Calculated gap between filled and empty levels and maximum atomic spin moment for point defects in crystals that contain gallium

Here we compare gap between filled and empty levels and maximum atomic spin moment for 7 point defects in crystals that contain gallium. The values come from calculations with PBEsol+D3, run in SIESTA 5.4.2. Each crystal structure was first relaxed with r2SCAN, then used in these calculations.

<table>
<tr><th>crystal</th><th>crystal structure</th><th>defect</th><th>gap between filled and empty levels (eV)</th><th>max. spin moment of an atom (μB)</th></tr>
<tr><td>AlGa2N3</td><td>Imm2</td><td>Al vacancy, cell of 29 atoms</td><td>0.48</td><td>0.63</td></tr>
<tr><td>ZnGa2S4</td><td>I-4</td><td>Sb-doped, cell of 35 atoms</td><td>0.31</td><td>0.50</td></tr>
<tr><td>GaInSe2</td><td>–</td><td>Pb-doped, sheet, cell of 32 atoms</td><td>0.24</td><td>0.26</td></tr>
<tr><td>AlGa3O6</td><td>R3</td><td>Ga vacancy (site 3 of 3), cell of 39 atoms</td><td>0.07</td><td>0.53</td></tr>
<tr><td>LaGaO3</td><td>R-3c</td><td>La vacancy, cell of 29 atoms</td><td>0.00</td><td>0.62</td></tr>
<tr><td>Al2Ga3InN6</td><td>Cm</td><td>Ga vacancy (site 3 of 3), cell of 35 atoms</td><td>0.00</td><td>0.56</td></tr>
<tr><td>GaAlN2</td><td>P3m1</td><td>Al vacancy (site 1 of 2), cell of 31 atoms</td><td>0.00</td><td>0.60</td></tr>
</table>

Maximum atomic spin moment and gap between filled and empty levels do not follow each other in any clear way in this set. A similar maximum atomic spin moment does not mean a similar gap between filled and empty levels. The Al vacancy in AlGa2N3 and the La vacancy in LaGaO3 show this: 0.63 μB and 0.62 μB, but 0.48 eV and 0.00 eV.